**Net spin moment per atom and density of states near the Fermi level of films that contain nitrogen**

For 9 films that contain nitrogen we calculated the net spin moment per atom and density of states near the Fermi level with PBE, using Quantum ESPRESSO 7.5, and the results are collected in the following table.

```
crystal         crystal structure                     film  net moment per atom (μB)  DOS within 0.2 eV of the Fermi level (states/eV per atom)
Fe2N(001)                    Pbcn                    9.5 Å                      1.19                                                      0.969
FeCoN(100)                 Pmn2_1                    5.6 Å                      0.83                                                      1.095
NbMnN(110)                 I4_1md                    4.5 Å                      0.62                                                      0.687
ZrTiCrN3(010)                Imm2                    6.6 Å                      0.39                                                      0.367
Ta3V2N5(10-10)                  –    8 Å, V at the surface                      0.31                                                      0.410
Hf2CrN3(10-10)              P-3m1                   11.0 Å                      0.23                                                      0.421
Ti2CrN3(110)                    –   9 Å, Cr at the surface                      0.21                                                      0.540
TiMo2N3(101)                    –   8 Å, Ti at the surface                      0.06                                                      0.529
Sc2TiN3(001)                    –  14 Å, Ti at the surface                      0.01                                                      0.325
```

The largest net spin moment per atom belongs to Fe2N(001) (1.19 μB). The smallest net spin moment per atom belongs to Sc2TiN3(001) (0.01 μB). As a rule of thumb for this table, the net spin moment per atom is larger in crystals whose density of states near the Fermi level is higher. Not every pair fits. Ti2CrN3(110) has a density of states near the Fermi level of 0.540 states/eV per atom and ZrTiCrN3(010) one of 0.367 states/eV per atom, so the density of states near the Fermi level of Ti2CrN3(110) is higher, but the net spin moment per atom of Ti2CrN3(110) is smaller: 0.21 μB, compared with 0.39 μB for ZrTiCrN3(010). Taking only the 4 crystals that contain titanium, we get a mean net spin moment per atom of 0.17 μB. The other crystals give 0.64 μB.